For 8 elemental crystals, the volume per atom, density of states near the Fermi level and density given here were computed at the SG4 level using VASP.

```
crystal	structure	volume per atom (Å³)	DOS within 0.2 eV of the Fermi level (states/eV per atom)	density (g/cm³)
Pd	hcp	14.586	2.37	12.115
Pd	R-3m	14.556	2.25	12.140
Pd	fcc	14.531	2.20	12.162
Pt	Cmcm	15.076	1.79	21.488
Mo	bcc	15.349	0.61	10.380
In	Cmcm	25.564	0.47	7.458
Sn	I4_1/amd	26.570	0.46	7.419
Au	hcp	16.954	0.30	19.292
```

In general, the volume per atom falls as the density of states near the Fermi level rises, though not in every case. One departure concerns Pd (hcp) and Pd (fcc). The density of states near the Fermi level is 2.37 states/eV per atom for Pd (hcp) and 2.20 states/eV per atom for Pd (fcc), while the volume per atom is 14.586 Å³ and 14.531 Å³ respectively, so the volume per atom of Pd (hcp) is larger despite the higher density of states near the Fermi level. Of the crystals in the table, 3 contain palladium. Their mean density of states near the Fermi level is 2.27 states/eV per atom, while that of the rest is 0.73 states/eV per atom. The density of states near the Fermi level is highest for Pd (hcp) and lowest for Au, with values of 2.37 states/eV per atom and 0.30 states/eV per atom respectively.